The table below lists the Young's modulus, elastic constant C12 and volume per atom of 10 crystals of space group P-4m2, all calculated with PBE in GPAW 26.7.0.

<table>
<tr><th>crystal</th><th>Young's modulus (GPa)</th><th>C12 (GPa)</th><th>volume per atom (Å³)</th></tr>
<tr><td>Si3C</td><td>196.8</td><td>79.9</td><td>14.9</td></tr>
<tr><td>AlInAs2</td><td>80.9</td><td>24.1</td><td>26.3</td></tr>
<tr><td>TaSiC2</td><td>167.5</td><td>90.3</td><td>12.5</td></tr>
<tr><td>AlBAs2</td><td>149.4</td><td>24.3</td><td>18.5</td></tr>
<tr><td>SiGe3</td><td>121.9</td><td>19.0</td><td>23.0</td></tr>
<tr><td>YGaN2</td><td>96.8</td><td>65.4</td><td>15.1</td></tr>
<tr><td>GeC3</td><td>515.3</td><td>36.8</td><td>8.8</td></tr>
<tr><td>InBAs2</td><td>107.0</td><td>33.3</td><td>20.8</td></tr>
<tr><td>Si7Ge</td><td>146.8</td><td>28.1</td><td>20.9</td></tr>
<tr><td>NbSiC2</td><td>130.3</td><td>82.6</td><td>12.5</td></tr>
</table>

Of all the crystals here, TaSiC2 has the highest elastic constant C12 (90.3 GPa) and SiGe3 the lowest (19.0 GPa). There is a clear tendency here for a larger volume per atom to come with a lower elastic constant C12.

Not every crystal fits. Si3C has a volume per atom of 14.9 Å³ and GeC3 one of 8.8 Å³, so the volume per atom of Si3C is larger. Yet the elastic constant C12 of Si3C is higher: 79.9 GPa against 36.8 GPa. Among the 4 crystals that contain carbon, the mean elastic constant C12 is 72.4 GPa. The remaining crystals average 32.4 GPa.